**Minimum direct gap and formation energy: crystals of space group P2_1/c**

We calculated the minimum direct gap and formation energy of 9 crystals of space group P2_1/c with r2SCAN, using GPAW. The table collects the results.

| crystal | minimum direct gap (eV) | formation energy (eV/atom) |
|---|---|---|
| Na3YCl6 | 5.80 | −2.3186 |
| ZrHfO4 | 4.25 | −3.7318 |
| LaYAl2O6 | 4.02 | −3.3494 |
| SiGeO4 | 3.88 | −2.2934 |
| K2SnCl6 | 3.39 | −1.7275 |
| RbBSe3 | 2.00 | −0.6706 |
| K2GeBr6 | 1.36 | −1.3507 |
| IrAs2 | 1.22 | −0.5702 |
| RuP4 | 1.02 | −0.5075 |

Crystals with a higher formation energy mostly have a smaller minimum direct gap. ZrHfO4 and Na3YCl6 are one counterexample. The formation energy of Na3YCl6 (−2.3186 eV/atom) is higher than that of ZrHfO4 (−3.7318 eV/atom), but the minimum direct gap of Na3YCl6 (5.80 eV) is larger than that of ZrHfO4 (4.25 eV). The 3 crystals that contain oxygen have a mean formation energy of −3.1249 eV/atom. The others average −1.1908 eV/atom.